For 9 crystals of three elements, I calculated minimum direct gaps with mBJ in VASP, and the table collects them. Structures came from an earlier relaxation with PBEsol. Keep in mind that the mean atomic mass is simply worked out from the formula.

| crystal | mean atomic mass (u) | minimum direct gap (eV) |
|---|---|---|
| SrHfO3 (P4/mbm) | 62.82 | 5.492 |
| BaSi6N8 (Imm2) | 27.86 | 4.826 |
| SiGe3O8 (P2) | 31.16 | 4.317 |
| ScBiO3 (R3c) | 60.39 | 4.043 |
| MgZnO2 (Cm) | 30.42 | 3.795 |
| ZnSnO3 (R32) | 46.42 | 2.885 |
| KBiS2 (R-3m) | 78.05 | 2.572 |
| TiSiC2 (P6_3mc) | 24.99 | 1.730 |
| Ga5CuSe8 (P-42m) | 74.57 | 1.169 |

For Ga5CuSe8 the minimum direct gap is 1.169 eV, the smallest in the set, whereas SrHfO3 reaches 5.492 eV, the largest. No clear trend links mean atomic mass to minimum direct gap in this set. Splitting the table, the 5 crystals that contain oxygen average 4.106 eV in minimum direct gap, and the others 2.574 eV.